## Density of states near the Fermi level and mean nearest-neighbour distance for a set of crystals of three elements

Listed here are 9 crystals of three elements together with their density of states near the Fermi level and mean nearest-neighbour distance, each calculated with PBE in GPAW.

| crystal | DOS within 0.2 eV of the Fermi level (states/eV per atom) | mean nearest-neighbour distance (Å) |
|---|---|---|
| VSiGe (F222) | 0.62 | 2.528 |
| NiPtSi2 (Pmc2_1) | 0.25 | 2.342 |
| In2Cu3Ag3 (Pmm2) | 0.34 | 2.792 |
| MgCu2N2 (P-3m1) | 0.68 | 2.038 |
| Mn3CdTe4 (P-3m1) | 0.59 | 2.883 |
| AlNi2As (Pmn2_1) | 0.32 | 2.370 |
| Sc3AlN (Pm-3m) | 0.48 | 2.389 |
| GaAg2Pt (F-43m) | 0.34 | 2.776 |
| LiYGa4 (P-6m2) | 0.10 | 2.692 |

Of the crystals in the table, Mn3CdTe4 has the largest mean nearest-neighbour distance (2.883 Å) and MgCu2N2 the smallest (2.038 Å). Within this set, the density of states near the Fermi level shows no evident dependence on the mean nearest-neighbour distance.